Ran 11 crystals that contain tin in the unnamed plane-wave code with PBE. The table lists the resulting density, longitudinal speed of sound and elastic constant C44. A calculation like this does not prove a crystal can be made. Some entries here are paper crystals only.

```
crystal             density (g/cm³)  longitudinal speed of sound (km/s)  C44 (GPa)
Si2Ge3SnN8 (R-3m)               5.9                                8.74      154.6
Mg2SiSnO6 (R3)                  4.7                                7.62       70.5
Mg2HfSnO6 (R3)                  6.3                                6.60       90.6
SnO2 (P4_2/mnm)                 6.6                                6.55       84.7
SnO2 (I4_1/amd)                 5.9                                5.90       39.0
SrSn2PbO6 (P4/mmm)              7.5                                5.85       78.2
Ge3Sn3N8 (P-6)                  5.5                                5.55       45.4
Ni2AuSn (P4/mmm)               12.0                                4.09       68.0
TiSnPb2O6 (P4mm)                8.1                                4.02       23.7
SnPb2Se3 (P-3m1)                7.3                                3.41       41.2
Hg2SnF6 (P-31m)                 6.6                                3.23       18.5
```

Si2Ge3SnN8 has the highest elastic constant C44 in the table, 154.6 GPa. Hg2SnF6 has the lowest, 18.5 GPa. Where the longitudinal speed of sound is higher, the elastic constant C44 is mostly higher as well.

Compare SnO2 (I4_1/amd) and Ni2AuSn. SnO2 (I4_1/amd) has the higher longitudinal speed of sound, 5.90 km/s against 4.09 km/s. But its elastic constant C44 is lower, 39.0 GPa against 68.0 GPa. Another exception: Mg2SiSnO6 against SnO2 (P4_2/mnm). The longitudinal speed of sound of Mg2SiSnO6 is higher, 7.62 km/s against 6.55 km/s. Its elastic constant C44 is still lower, 70.5 GPa against 84.7 GPa.